### Minimum direct gaps of crystals of two elements

For 13 crystals of two elements, the minimum direct gaps were calculated with HSE06 using the unnamed plane-wave code. The values are given below. Prior to these calculations, the geometries were relaxed using another method, rVV10. Unlike the other columns, the mean atomic mass is taken from the formula rather than from the calculations.

| crystal | structure | mean atomic mass (u) | minimum direct gap (eV) |
|---|---|---|---|
| ZnCl2 | R-3m | 45.4 | 5.59 |
| CdI2 | CdI2 type | 122.1 | 3.30 |
| BP | Fmm2 | 20.9 | 1.30 |
| SiP | C2/m | 29.5 | 1.61 |
| PbBr2 | R-3m | 122.3 | 3.36 |
| SnO | Pmn2_1 | 67.4 | 2.80 |
| CdI2 | P6_3mc | 122.1 | 3.19 |
| CdCl2 | R-3m | 61.1 | 4.80 |
| GeSe2 | I-42d | 76.9 | 2.23 |
| SiC | P6_3mc | 20.0 | 4.15 |
| HfSe2 | CdI2 type | 112.1 | 2.22 |
| CdI2 | P3m1 | 122.1 | 3.30 |
| GeSe | rock salt | 75.8 | 0.37 |

In terms of minimum direct gap, ZnCl2 comes out on top with 5.59 eV, and GeSe at the bottom with 0.37 eV. The values of minimum direct gap show no clear dependence on mean atomic mass here. A mean minimum direct gap of 1.61 eV is obtained for the 3 crystals that contain selenium, compared with 3.34 eV for the others.